The table below lists the maximum gap near the Fermi level and maximum atomic spin moment of 6 nitrogen-doped crystals, all calculated with RPBE in SIESTA 5.4.2. The crystal structures used here had been relaxed beforehand with PBEsol.

| crystal | crystal structure | defect | max. gap near the Fermi level (eV) | max. spin moment of an atom (μB) |
|---|---|---|---|---|
| ZrTiO4 | Pmc2_1 | N-doped, cell of 24 atoms | 2.232 | 0.7 |
| ZnO | P4_2/mnm | N-doped, cell of 32 atoms | 1.032 | 0.4 |
| Ca3SiO5 | R3m | N-doped, cell of 27 atoms | 3.824 | 0.6 |
| TiSiGeSnO8 | Imm2 | N-doped, cell of 36 atoms | 1.188 | 0.8 |
| ZrO2 | P4_2/nmc | N-doped, cell of 24 atoms | 2.612 | 0.5 |
| ZrHf2TiO8 | C222 | N-doped, cell of 48 atoms | 1.489 | 0.7 |

No evident connection between the maximum atomic spin moment and the maximum gap near the Fermi level emerges from these data. Of all the crystals in the table, N-doped Ca3SiO5 shows the largest maximum gap near the Fermi level (3.824 eV) and N-doped ZnO the smallest (1.032 eV).